Below are formation energy, transverse speed of sound and longitudinal speed of sound of 12 crystals that contain phosphorus, calculated with PET-MAD-S 1.6+D3(BJ) using UPET.

\begin{tabular}{lrrr}
\hline
crystal & formation energy (eV/atom) & transverse speed of sound (km/s) & longitudinal speed of sound (km/s) \\
\hline
Al5As3P2 (Imm2) & -0.641 & 3.65 & 6.37 \\
Al4As3P (Pmm2) & -0.624 & 3.50 & 6.12 \\
Ta2Nb4AsP5 (Imm2) & -1.058 & 3.47 & 6.03 \\
Al4SbAsP2 (Pmm2) & -0.513 & 3.42 & 6.03 \\
AlGaIn2P4 (Pmm2) & -0.468 & 3.04 & 5.50 \\
Ga2In2SbAsP2 (Pm) & -0.331 & 2.52 & 4.54 \\
In3AsP2 (Imm2) & -0.362 & 2.33 & 4.45 \\
Ga3CuAsPTe2 (I2\_12\_12\_1) & -0.383 & 2.50 & 4.42 \\
Ga3In3Sb2As2P2 (Pmn2\_1) & -0.300 & 2.41 & 4.33 \\
Ga2In2Sb2AsP (P1) & -0.283 & 2.34 & 4.19 \\
Cu2AgPSe4 (I-42m) & -0.184 & 1.85 & 4.00 \\
K4AgAuP2 (C2/m) & -0.543 & 1.82 & 3.36 \\
\hline
\end{tabular}

At 3.65 km/s, the transverse speed of sound of Al5As3P2 is the highest here. The transverse speed of sound of K4AgAuP2, 1.82 km/s, is the lowest. A higher longitudinal speed of sound usually goes with a higher transverse speed of sound. An exception: In3AsP2 has a higher longitudinal speed of sound than Ga3In3Sb2As2P2 (4.45 km/s, 4.33 km/s), and still its transverse speed of sound is lower (2.33 km/s, 2.41 km/s). Mean transverse speed of sound: 3.40 km/s for the 4 crystals that contain aluminium, 2.41 km/s for the others.